Results for crystals of three elements: density, formation energy and volume per atom

Calculations with PET-OMat-S in UPET 0.3.1 provide the density, formation energy and volume per atom of 11 crystals of three elements, which are set out in the table below. The column of mean atomic masses stands apart from the rest, as these values follow from the formula rather than from the calculations.

```
crystal   structure  density (g/cm³)  mean atomic mass (u)  formation energy (eV/atom)  volume per atom (Å³)
Zr3Ge3N8       R-3m              5.9                  43.1                      -0.597                 12.20
FeCoSi2        P2_1              6.5                  42.7                      -0.557                 10.93
InPd2Sb      Pmn2_1              9.3                 112.4                      -0.457                 20.01
TiNi4As2   P4_2/mnm              7.9                  61.8                      -0.412                 12.91
CoRuSi4        R-3m              5.4                  45.4                      -0.352                 14.05
VIr4W3         Imm2             18.9                 171.4                      -0.245                 15.05
Ga2AsN           Pm              5.5                  57.1                      -0.126                 17.24
Hf6BiSb       P-6m2             13.1                 175.2                      -0.111                 22.27
Si6GeSn          P1              3.3                  45.0                       0.080                 22.45
SiGePb         C2/m              6.1                 102.6                       0.254                 27.90
CrMoBi4          P2             10.2                 164.0                       0.428                 26.81
```

The largest volume per atom in the table is found for SiGePb, namely 27.90 Å³, and the smallest for FeCoSi2, namely 10.93 Å³. The volume per atom and the formation energy broadly move together in this set, so that crystals with a larger volume per atom mostly show a higher formation energy as well. An exception can be seen in InPd2Sb compared with CoRuSi4, since InPd2Sb has a larger volume per atom (20.01 Å³ as opposed to 14.05 Å³) but a lower formation energy (-0.457 eV/atom as opposed to -0.352 eV/atom).